Calculated volumes per atom for crystals of two elements

The table lists 10 crystals of two elements with their volumes per atom. We calculated these values with BLYP, using VASP 6.6.1. The mean atomic mass follows from the composition. It is not an output of the calculations.

| crystal | mean atomic mass (u) | volume per atom (Å³) |
|---|---|---|
| AlN (rock salt) | 20.49 | 8.58 |
| TaN (WC type) | 97.48 | 11.34 |
| WC (Cmmm) | 97.93 | 12.76 |
| SnO2 (rutile) | 50.24 | 13.01 |
| MnF2 (rutile) | 30.98 | 13.94 |
| CaH4 (Pm-3m) | 8.82 | 15.37 |
| TaSi2 (P6_422) | 79.04 | 15.45 |
| ScAl3 (Cu3Au type) | 31.48 | 17.90 |
| Zr3Ge (Fm-3m) | 86.58 | 21.39 |
| GaP (zinc blende) | 50.35 | 21.97 |

The table gives no clear link between the volume per atom and the mean atomic mass. Among these crystals, the volume per atom is largest for GaP (21.97 Å³). It is smallest for AlN (8.58 Å³). Measured volumes are usually slightly smaller than those from BLYP. The calculated densities are thus slightly too low.